**Computed degree of spin polarisation near the Fermi level and volume per atom of crystals that contain platinum**

The table below lists the degree of spin polarisation near the Fermi level and volume per atom of 11 crystals that contain platinum, all calculated with PBEsol in VASP 6.6.1.

```
crystal      structure  degree of spin polarisation (%)  volume per atom (Å³)
CoPt              C2/m                               61                12.916
Fe5Co2PdPt2     P4/mmm                               53                12.375
Fe2Ni5Pt          Cmmm                               59                11.301
Fe2Ni3Pt        P4/mmm                               53                11.591
MnFeNi3Pt3        P4mm                               25                12.699
FeCo2Ni4Pt       P-4m2                               62                11.133
CoNi2Pt           Pmmm                               66                11.708
MnPt7             Cmmm                               22                14.771
CrPtTe2          P-3m1                                8                20.899
Mn3PtRu2Sb3       P3m1                                2                18.269
Co3Ni3Pt2           Pm                               71                11.879
```

Sorting the table by degree of spin polarisation near the Fermi level shows the volume per atom mostly falling, so crystals with a higher degree of spin polarisation near the Fermi level usually have a smaller volume per atom. One exception to this is Co3Ni3Pt2, which has a higher degree of spin polarisation near the Fermi level than Fe2Ni5Pt (71 % against 59 %), yet its volume per atom of 11.879 Å³ is larger than the 11.301 Å³ of Fe2Ni5Pt. CoPt and Fe2Ni3Pt also go against the tendency. The degree of spin polarisation near the Fermi level of CoPt is higher at 61 %, compared with 53 % for Fe2Ni3Pt, but its volume per atom is larger, 12.916 Å³ against 11.591 Å³. The 6 crystals that contain nickel have a mean volume per atom of 11.718 Å³, while the others average 15.846 Å³.